# Calculated values of effective electron mass, effective hole mass and band gap for crystals that contain tantalum

For 8 crystals that contain tantalum, the effective electron mass, effective hole mass and band gap were calculated with WC using SIESTA 5.4.2. The results are tabulated below. The geometries came from an earlier relaxation with PBEsol.

| crystal | structure | electron mass (mₑ) | hole mass (mₑ) | band gap (eV) |
|---|---|---|---|---|
| Lu2ScTaO7 | Ama2 | 1.1 | 1.624 | 3.282 |
| TaNbIn2O8 | P2 | 1.1 | 1.971 | 3.275 |
| NaLiTaNbO6 | R3 | 1.0 | 2.466 | 3.033 |
| TaNb3O10 | P1 | 1.3 | 4.118 | 2.572 |
| ScTaSn2O6 | Fm-3m | 0.2 | 0.374 | 1.788 |
| Li16Ta2P8O | R-3 | 0.5 | 1.128 | 1.775 |
| Li16Ta2As8O | R-3 | 0.5 | 0.918 | 1.709 |
| Sr2ScTaO6 | P4/mmm | 0.4 | 1.429 | 1.293 |

The effective electron mass was largest for TaNb3O10, with 1.3 mₑ, and smallest for ScTaSn2O6, with 0.2 mₑ. The effective electron mass mostly rose with the effective hole mass across the table. NaLiTaNbO6 and Lu2ScTaO7 went against this tendency. NaLiTaNbO6 had the larger effective hole mass (2.466 mₑ against 1.624 mₑ), yet its effective electron mass (1.0 mₑ) was smaller than that of Lu2ScTaO7 (1.1 mₑ). The 3 crystals that contain niobium had a mean effective electron mass of 1.1 mₑ. The others had a mean of 0.5 mₑ.